The table below lists the outward shift of the neighbours, defect formation energy and maximum shift of a host atom of 7 point defects in crystals that contain hydrogen. All values were calculated with SevenNet-0+D3(BJ) in SevenNet.

| crystal | crystal structure | defect | mean outward shift of neighbours (Å) | defect formation energy (eV) | max. shift of a host atom (Å) |
|---|---|---|---|---|---|
| ZnH2O2 | – | H vacancy, sheet, cell of 34 atoms | 0.127 | 2.889 | 0.127 |
| KH | rock salt | H vacancy, cell of 31 atoms | 0.120 | −0.328 | 0.120 |
| H6C6Br3N | P2_1/m | H vacancy (site 3 of 5), cell of 31 atoms | −0.131 | 2.473 | 0.249 |
| LiHF2 | R-3m | F vacancy, −2% biaxial strain in the (0001) plane, cell of 31 atoms | −0.790 | 6.053 | 0.790 |
| AlHSe2 | Pnma | Se vacancy (3-fold site), cell of 31 atoms | −1.803 | 1.576 | 1.992 |
| CaH2 | Pnma | Ca vacancy, cell of 23 atoms | −0.216 | 4.150 | 3.836 |
| NaTeH6O6F | R3 | H vacancy (site 1 of 2), cell of 29 atoms | −0.028 | 3.011 | 0.101 |

As a general tendency, the maximum shift of a host atom and the outward shift of the neighbours move in opposite directions: crystals whose maximum shift of a host atom is larger usually have a smaller outward shift of the neighbours. One exception is the H vacancy in ZnH2O2 compared with the H vacancy in NaTeH6O6F: its maximum shift of a host atom is larger, 0.127 Å against 0.101 Å, but its outward shift of the neighbours of 0.127 Å is larger than the −0.028 Å of the H vacancy in NaTeH6O6F. The two ends of the outward shift of the neighbours column are the H vacancy in ZnH2O2, whose value of 0.127 Å is the largest, and the Se vacancy in AlHSe2, whose value of −1.803 Å is the smallest. The defects are neutral, and their energies are for atoms exchanged with the pure elements.